# Table of formation energy, lattice parameter c, mean nearest-neighbour distance and density for crystals of the CdI2 type

The following table contains calculated formation energy, lattice parameter c, mean nearest-neighbour distance and density for 8 crystals of the CdI2 type. The calculations were done with rev-vdW-DF2 in Quantum ESPRESSO 7.5.

```json
[
  {"crystal": "PdTe2", "formation energy (eV/atom)": -0.297, "c (Å)": 5.1497, "mean nearest-neighbour distance (Å)": 2.7389, "density (g/cm³)": 8.05},
  {"crystal": "BeCl2", "formation energy (eV/atom)": -1.367, "c (Å)": 5.6718, "mean nearest-neighbour distance (Å)": 2.2574, "density (g/cm³)": 2.56},
  {"crystal": "HgCl2", "formation energy (eV/atom)": -0.687, "c (Å)": 5.7556, "mean nearest-neighbour distance (Å)": 2.7118, "density (g/cm³)": 5.81},
  {"crystal": "WS2", "formation energy (eV/atom)": -0.684, "c (Å)": 6.0327, "mean nearest-neighbour distance (Å)": 2.4307, "density (g/cm³)": 7.70},
  {"crystal": "GeSe2", "formation energy (eV/atom)": -0.117, "c (Å)": 6.0908, "mean nearest-neighbour distance (Å)": 2.5883, "density (g/cm³)": 5.54},
  {"crystal": "SiSe2", "formation energy (eV/atom)": -0.358, "c (Å)": 6.1483, "mean nearest-neighbour distance (Å)": 2.4851, "density (g/cm³)": 4.72},
  {"crystal": "MoSe2", "formation energy (eV/atom)": -0.454, "c (Å)": 6.5529, "mean nearest-neighbour distance (Å)": 2.5558, "density (g/cm³)": 6.89},
  {"crystal": "NbTe2", "formation energy (eV/atom)": -0.410, "c (Å)": 6.7982, "mean nearest-neighbour distance (Å)": 2.8096, "density (g/cm³)": 7.22}
]
```

- The lattice parameter c ranges from 5.1497 Å for PdTe2 to 6.7982 Å for NbTe2.
- The formation energies show no clear dependence on the lattice parameters c in this table.
- Although their lattice parameters c are almost equal, at 6.0327 Å for WS2 and 6.0908 Å for GeSe2, the formation energy differs clearly: -0.684 eV/atom against -0.117 eV/atom.